Calculations with r2SCAN in the unnamed plane-wave code were carried out for 9 crystals of three elements. The table gives the resulting effective electron mass and band gap. The geometries were taken from an earlier relaxation carried out with PBEsol. Mean atomic masses are included for reference. They follow from the formula and are not outputs of the calculations.

```json
[
  {"crystal": "Zr2Pb3S7 (I4/mmm)", "electron mass (mₑ)": 0.3, "mean atomic mass (u)": 85.7, "band gap (eV)": 0.65},
  {"crystal": "GaBiS3 (R3c)", "electron mass (mₑ)": 1.3, "mean atomic mass (u)": 75.0, "band gap (eV)": 1.07},
  {"crystal": "NaAgCl2 (Pmmm)", "electron mass (mₑ)": 0.4, "mean atomic mass (u)": 50.4, "band gap (eV)": 2.47},
  {"crystal": "VCu3S4 (P-43m)", "electron mass (mₑ)": 1.8, "mean atomic mass (u)": 46.2, "band gap (eV)": 1.21},
  {"crystal": "AlGa4P5 (R3m)", "electron mass (mₑ)": 0.4, "mean atomic mass (u)": 46.1, "band gap (eV)": 1.85},
  {"crystal": "MnNiF4 (Cmmm)", "electron mass (mₑ)": 2.5, "mean atomic mass (u)": 31.6, "band gap (eV)": 1.71},
  {"crystal": "Si2SnO6 (C222)", "electron mass (mₑ)": 0.6, "mean atomic mass (u)": 30.1, "band gap (eV)": 3.93},
  {"crystal": "Ge3CO8 (C2)", "electron mass (mₑ)": 0.5, "mean atomic mass (u)": 29.8, "band gap (eV)": 4.12},
  {"crystal": "Ge2CO6 (C2)", "electron mass (mₑ)": 0.5, "mean atomic mass (u)": 28.1, "band gap (eV)": 4.40}
]
```

The band gap ranges from 0.65 eV for Zr2Pb3S7 to 4.40 eV for Ge2CO6. In general, the band gap is smaller where the mean atomic mass is higher, with some exceptions. Not every pair follows the trend, however. NaAgCl2 has a higher mean atomic mass than MnNiF4, with 50.4 u compared with 31.6 u, but its band gap of 2.47 eV is larger than the 1.71 eV of MnNiF4. The mean band gap is 4.15 eV for the 3 crystals that contain oxygen and 1.49 eV for all other crystals in the table.